Crystals that contain fluorine and their formation energy, volume per atom and band gap on the k-point mesh

We look at the formation energy, volume per atom and band gap on the k-point mesh of 11 crystals that contain fluorine. The numbers are calculated, not measured. The method is PBE+U, and the program is VASP 6.6.1. Gaps under 0.1 eV are given as zero. Note the difference in origin: the mean atomic mass is set by the formula, while the other values are calculated.

```
crystal    structure  mean atomic mass (u)  formation energy (eV/atom)  volume per atom (Å³)  gap on the k-point mesh (eV)
RbHfNiF7        Cmcm                 45.56                       -3.44                 14.89                          5.11
CsHfNiF7        Cmcm                 50.31                       -3.42                 15.51                          4.99
Na2MnF6        P-3m1                 23.88                       -2.81                 13.73                          3.03
Cs2KNi2F7     I4/mmm                 46.27                       -2.69                 16.73                          5.61
NaFe3F10       I-42m                 27.18                       -2.55                 10.68                          3.12
CrCuF5          Pnma                 30.08                       -2.47                 13.67                          1.08
FeNiF5          C2/c                 29.93                       -2.46                 12.93                          3.59
Li2FeO2F       P-3m1                 20.12                       -2.37                  9.14                          1.88
MnHgF3          Cmcm                 62.50                       -2.24                 16.96                          0.00
MnAgF5          Immm                 36.83                       -2.21                 14.96                          0.00
VAg4F7            Cm                 51.28                       -1.85                 19.06                          0.72
```

CrCuF5 and FeNiF5 have nearly the same formation energy: -2.47 eV/atom and -2.46 eV/atom. Their band gap on the k-point mesh differs clearly: 1.08 eV against 3.59 eV. Look at the formation energy and the band gap on the k-point mesh side by side. Where the formation energy is higher, the band gap on the k-point mesh is mostly smaller.

An exception appears with Cs2KNi2F7 and CsHfNiF7. Of the two, Cs2KNi2F7 has the higher formation energy: -2.69 eV/atom versus -3.42 eV/atom. Its band gap on the k-point mesh, however, is larger: 5.61 eV versus 4.99 eV. FeNiF5 and Na2MnF6 give another counterexample. Here FeNiF5 has a higher formation energy than Na2MnF6, at -2.46 eV/atom versus -2.81 eV/atom. But the band gap on the k-point mesh of FeNiF5 is larger, at 3.59 eV versus 3.03 eV. The mean band gap on the k-point mesh is 4.83 eV for the 4 crystals that contain nickel. It is 1.40 eV for the others.

Keep one limit in mind. Such calculations cannot show that every crystal here can be made. Some have only been described on paper.